**Computed Fermi velocity and formation energy for a set of crystals that contain calcium**

The table below lists the Fermi velocity and formation energy of 19 crystals that contain calcium, all calculated with PBEsol in Quantum ESPRESSO 7.5.

```json
[
  {"crystal": "Ca2CoAg", "structure": "P4/mmm", "mean Fermi velocity (×10⁵ m/s)": 2.49, "formation energy (eV/atom)": 0.14},
  {"crystal": "CaLi2", "structure": "I4/mmm", "mean Fermi velocity (×10⁵ m/s)": 5.13, "formation energy (eV/atom)": 0.01},
  {"crystal": "CaLiAlCu", "structure": "F-43m", "mean Fermi velocity (×10⁵ m/s)": 4.17, "formation energy (eV/atom)": -0.01},
  {"crystal": "CaMg2", "structure": "I4/mmm", "mean Fermi velocity (×10⁵ m/s)": 6.59, "formation energy (eV/atom)": -0.06},
  {"crystal": "CaLiAlAg", "structure": "F-43m", "mean Fermi velocity (×10⁵ m/s)": 4.64, "formation energy (eV/atom)": -0.17},
  {"crystal": "CaGa2", "structure": "R-3m", "mean Fermi velocity (×10⁵ m/s)": 7.11, "formation energy (eV/atom)": -0.22},
  {"crystal": "CaMgSi", "structure": "P-6m2", "mean Fermi velocity (×10⁵ m/s)": 5.84, "formation energy (eV/atom)": -0.26},
  {"crystal": "CaTl3", "structure": "Cu3Au type", "mean Fermi velocity (×10⁵ m/s)": 8.99, "formation energy (eV/atom)": -0.28},
  {"crystal": "CaTlBi", "structure": "half-Heusler", "mean Fermi velocity (×10⁵ m/s)": 6.12, "formation energy (eV/atom)": -0.30},
  {"crystal": "CaHfZnIr", "structure": "F-43m", "mean Fermi velocity (×10⁵ m/s)": 5.49, "formation energy (eV/atom)": -0.31},
  {"crystal": "CaLiAlHg", "structure": "F-43m", "mean Fermi velocity (×10⁵ m/s)": 4.98, "formation energy (eV/atom)": -0.32},
  {"crystal": "CaCd", "structure": "CsCl type", "mean Fermi velocity (×10⁵ m/s)": 7.10, "formation energy (eV/atom)": -0.37},
  {"crystal": "CaLiAlAu", "structure": "F-43m", "mean Fermi velocity (×10⁵ m/s)": 5.24, "formation energy (eV/atom)": -0.41},
  {"crystal": "CaHgBi", "structure": "half-Heusler", "mean Fermi velocity (×10⁵ m/s)": 4.92, "formation energy (eV/atom)": -0.47},
  {"crystal": "Ca2AgSn", "structure": "Amm2", "mean Fermi velocity (×10⁵ m/s)": 4.31, "formation energy (eV/atom)": -0.50},
  {"crystal": "CaGe2", "structure": "R-3m", "mean Fermi velocity (×10⁵ m/s)": 4.52, "formation energy (eV/atom)": -0.52},
  {"crystal": "CaN2", "structure": "I4/mmm", "mean Fermi velocity (×10⁵ m/s)": 5.65, "formation energy (eV/atom)": -0.66},
  {"crystal": "CaCO", "structure": "I4mm", "mean Fermi velocity (×10⁵ m/s)": 4.63, "formation energy (eV/atom)": -0.75},
  {"crystal": "Ca2N", "structure": "R-3m", "mean Fermi velocity (×10⁵ m/s)": 4.64, "formation energy (eV/atom)": -0.86}
]
```

At one end of the range is CaTl3, whose Fermi velocity is highest in the table at 8.99 ×10⁵ m/s, and at the other end is Ca2CoAg, whose Fermi velocity is lowest, at 2.49 ×10⁵ m/s. In this table the Fermi velocity and the formation energy show no clear relation to each other.